For 12 crystals of space group P-6m2 that contain ruthenium we computed the mean nearest-neighbour distance and density of states near the Fermi level with r2SCAN in VASP, and the results are collected in the table. The mean atomic mass is not a calculated property here. It is taken straight from the composition given by the formula.

| crystal | mean nearest-neighbour distance (Å) | DOS within 0.2 eV of the Fermi level (states/eV per atom) | mean atomic mass (u) |
|---|---|---|---|
| RuMo2N3 | 2.1323 | 0.53 | 55.83 |
| Zr3RuN4 | 2.2503 | 0.50 | 53.85 |
| TiRuWC | 2.2589 | 0.48 | 86.20 |
| TaRuWC | 2.2895 | 0.54 | 119.47 |
| TaNbRuC | 2.3241 | 0.59 | 96.73 |
| Fe7Ru | 2.4046 | 1.10 | 61.50 |
| NiPtRu2 | 2.5704 | 1.20 | 113.98 |
| AlRu7 | 2.6247 | 0.76 | 91.81 |
| RhRu3 | 2.6312 | 0.82 | 101.53 |
| RhRu9 | 2.6372 | 0.83 | 101.25 |
| Rh3Ru7 | 2.6430 | 0.98 | 101.62 |
| Ag3Ru7 | 2.6487 | 0.67 | 103.11 |

There is a tendency in the table: a larger mean nearest-neighbour distance mostly comes with a higher density of states near the Fermi level. Compare Ag3Ru7 with Fe7Ru. Although Ag3Ru7 has a larger mean nearest-neighbour distance (2.6487 Å versus 2.4046 Å), its density of states near the Fermi level is lower (0.67 states/eV per atom versus 1.10 states/eV per atom). The mean nearest-neighbour distance spans the range from 2.1323 Å for RuMo2N3 to 2.6487 Å for Ag3Ru7. For Rh3Ru7 the mean nearest-neighbour distance is 2.6430 Å, for Ag3Ru7 it is 2.6487 Å, almost the same. Their density of states near the Fermi level, on the other hand, is 0.98 states/eV per atom and 0.67 states/eV per atom.